For 13 crystals of three elements we calculated the maximum zone-centre phonon frequency without LO shift, volume per atom and effective electron mass with optB88-vdW, using CP2K. The results are collected in the table below.

| crystal | structure | max. phonon at Γ, no LO shift (cm⁻¹) | volume per atom (Å³) | electron mass (mₑ) |
|---|---|---|---|---|
| Ba3PbS4 | Pm-3m | 193 | 32.312 | 0.2 |
| Sr2PCl | R-3m | 247 | 30.064 | 0.3 |
| ZnPbTe2 | P3m1 | 189 | 38.186 | 0.3 |
| Al4As3P | P-43m | 390 | 22.810 | 0.3 |
| BiBrO | P4/nmm | 410 | 21.972 | 0.4 |
| B2PN | R3m | 961 | 8.910 | 0.4 |
| ZrPtS4 | P3m1 | 339 | 21.453 | 0.6 |
| BaTiO3 | P4mm | 555 | 13.362 | 0.6 |
| BiSbBr6 | R3 | 173 | 35.364 | 0.7 |
| SrSnO2 | P4mm | 353 | 17.966 | 0.7 |
| KNbO3 | R3m | 573 | 13.250 | 0.7 |
| BaZrS3 | P3m1 | 370 | 25.946 | 0.9 |
| TiPdGe | half-Heusler | 235 | 17.818 | 1.2 |

Sorting by volume per atom and by maximum zone-centre phonon frequency without LO shift gives broadly opposite orders, since crystals with a larger volume per atom tend to have a lower maximum zone-centre phonon frequency without LO shift. A counterexample: Al4As3P (volume per atom 22.810 Å³, maximum zone-centre phonon frequency without LO shift 390 cm⁻¹) and TiPdGe (volume per atom 17.818 Å³, maximum zone-centre phonon frequency without LO shift 235 cm⁻¹). The volume per atom of Al4As3P is larger, yet its maximum zone-centre phonon frequency without LO shift is higher.

BiBrO and SrSnO2 form a further exception. BiBrO has 21.972 Å³ for its volume per atom and SrSnO2 has 17.966 Å³, so the volume per atom of BiBrO is larger. Even so, BiBrO has a maximum zone-centre phonon frequency without LO shift of 410 cm⁻¹, which is higher than the 353 cm⁻¹ of SrSnO2. The 3 crystals that contain phosphorus have a mean maximum zone-centre phonon frequency without LO shift of 533 cm⁻¹. The others average 339 cm⁻¹.